Formation energy and density of crystals that contain lithium

Below are 19 crystals that contain lithium. For each one the formation energy and density were calculated with PET-MAD-S 1.6, using UPET.

| crystal | formation energy (eV/atom) | density (g/cm³) |
|---|---|---|
| LiMgC12 (P6/mmm) | 0.02 | 2.430 |
| Li2Mg (cubic Laves) | 0.00 | 1.062 |
| LiAl3 (I4/mmm) | −0.06 | 2.277 |
| Li2Pb (antifluorite) | −0.11 | 5.137 |
| Li9Al4 (P-1) | −0.17 | 1.292 |
| LiBi (NiAs type) | −0.21 | 7.763 |
| LiZn (Fd-3m) | −0.22 | 4.215 |
| Li4InAgSn2 (R-3m) | −0.33 | 5.575 |
| Li2CuAs (Heusler) | −0.35 | 4.754 |
| Li4CuAgBi2 (R3m) | −0.36 | 7.016 |
| LiSbTe2 (R3m) | −0.39 | 4.436 |
| Li7Sn2 (Cmmm) | −0.42 | 2.987 |
| Li2MgSb (P6_3/mmc) | −0.42 | 3.060 |
| Li2GaPd (F-43m) | −0.55 | 5.718 |
| Li4La4Si5Ge (Cm) | −0.70 | 4.448 |
| K2Li3TlI3Br3 (Cm) | −1.61 | 4.104 |
| Cs3RbLi2In2Cl12 (R3m) | −1.97 | 3.436 |
| CsLi2Cl3 (Cmcm) | −2.15 | 2.599 |
| LiHF2 (R-3m) | −2.46 | 2.289 |

The formation energy and the density show no clear relation in this table. Of all the crystals, LiBi has the highest density. It is 7.763 g/cm³. At the other end stands Li2Mg, with 1.062 g/cm³.